### Table of elastic constant C44 and transverse speed of sound for crystals that contain nitrogen

Below you find the elastic constant C44 and transverse speed of sound for 20 crystals that contain nitrogen. The numbers are calculated values. We used SevenNet-0 in SevenNet 0.13.0.

```
crystal              C44 (GPa)  transverse speed of sound (km/s)
Ti6C5N (P-3m1)             174                             5.553
Zr6C5N (P-3m1)             156                             4.585
TaNbN2 (P-62m)             146                             3.654
AlB4N5 (R3m)               135                             7.348
HfTiN2 (P-3m1)             115                             3.465
ScN (rock salt)            108                             4.848
Ti2VCN2 (P-3m1)            106                             4.334
Zr4HfC2N3 (I4/mmm)          99                             3.864
ScAl2InN4 (P-42m)           93                             4.019
VCr2N3 (P-6m2)              90                             4.014
ScAl2N3 (I-4m2)             89                             4.590
VW7N8 (P3m1)                87                             2.875
Sc3GaInN5 (R3m)             66                             3.460
TiCrN2 (P4/mmm)             62                             3.942
Zr2NO (R-3m)                58                             2.592
Al2PN (P3m1)                40                             3.554
InBN2 (P-4m2)               40                             3.065
MgSc4ZnN4F4 (F-43m)         32                             2.819
Al4SbPN2 (P3m1)             16                             2.416
EuSnAsN (P3m1)               5                             0.893
```

Of all crystals here, AlB4N5 has the highest transverse speed of sound: 7.348 km/s. EuSnAsN has the lowest transverse speed of sound: 0.893 km/s. Compare the transverse speed of sound with the elastic constant C44. On the whole, a higher transverse speed of sound comes with a higher elastic constant C44. ScAl2N3 and TaNbN2 break the pattern. ScAl2N3 has the higher transverse speed of sound, at 4.590 km/s against 3.654 km/s. Its elastic constant C44, 89 GPa, is lower than the 146 GPa of TaNbN2. The same happens with VCr2N3 and HfTiN2. VCr2N3 has a higher transverse speed of sound than HfTiN2 (4.014 km/s vs. 3.465 km/s). But the elastic constant C44 of VCr2N3 is lower: 90 GPa vs. 115 GPa.